Below are lattice parameter b and mean nearest-neighbour distance for 15 crystals of space group Pm that contain tellurium. All values come from r2SCAN calculations run in the unnamed plane-wave code.

```
crystal,b (Å),mean nearest-neighbour distance (Å)
PtPb3Te2Se2,4.67,2.7552
MgCd2Te3,4.62,2.8155
MgZnCd2Te4,4.53,2.7353
Mg2ZnCdTe4,4.51,2.7315
SnPb3Te2Se2,4.46,2.9973
Zn4Te3Se,4.24,2.5543
Zn2Hg2TeSe3,4.23,2.5575
Mg2Cd2TeS3,4.23,2.5096
Li2YSbTe3Se,4.23,2.8199
Mg4TeS3,4.17,2.4936
Fe2Te3Se,3.82,2.4931
PdPt3TeSe3,3.74,2.4655
Fe2TeSe3,3.67,2.3956
PdPt3TeS3,3.61,2.3631
PdPt3TeO3,3.32,2.1248
```

SnPb3Te2Se2 has the largest mean nearest-neighbour distance in the table (2.9973 Å), and PdPt3TeO3 has the smallest mean nearest-neighbour distance (2.1248 Å). Most crystals with a larger mean nearest-neighbour distance also have a larger lattice parameter b, with some exceptions. The trend does not always hold. Li2YSbTe3Se has a larger mean nearest-neighbour distance than Mg2ZnCdTe4 (2.8199 Å against 2.7315 Å), yet its lattice parameter b is smaller: 4.23 Å compared with 4.51 Å.